Consider the following 12 crystals that contain lead. Their volume per atom and bulk modulus were calculated using SevenNet at the SevenNet-l3i5 level, and the results are given in the table.

```
crystal             volume per atom (Å³)  bulk modulus (GPa)
Si2Sn3Pb3 (P3m1)                   35.13               40.26
CsPbIF2 (P4/mmm)                   33.04               25.39
SnPb4Se5 (I4/mmm)                  29.67               45.71
ZnHgPb6S8 (P2/m)                   27.36               28.76
Si2Ge3Pb (I-4m2)                   25.31               67.22
GePb2S3 (P-3m1)                    24.76               58.00
TiPbTeO2 (P4mm)                    20.07               67.75
ZnSn2PbO4 (I4mm)                   18.61               36.25
Ba2HfPbO6 (Fm-3m)                  15.61              136.83
TiSnPb2O6 (P4/mmm)                 13.29              153.10
Sc2ZnPbO6 (P-6m2)                  13.00              143.80
HfSi2PbO8 (Pmmm)                   11.00              178.43
```

Looking down the bulk modulus column, the values run from 25.39 GPa for CsPbIF2 up to 178.43 GPa for HfSi2PbO8. The bulk modulus and the volume per atom broadly move in opposite directions: the crystals with a higher bulk modulus are, for the most part, those with a smaller volume per atom. This does not hold for every pair. Although the bulk modulus of Si2Ge3Pb (67.22 GPa) is higher than that of ZnSn2PbO4 (36.25 GPa), the volume per atom of Si2Ge3Pb is larger: 25.31 Å³ against 18.61 Å³.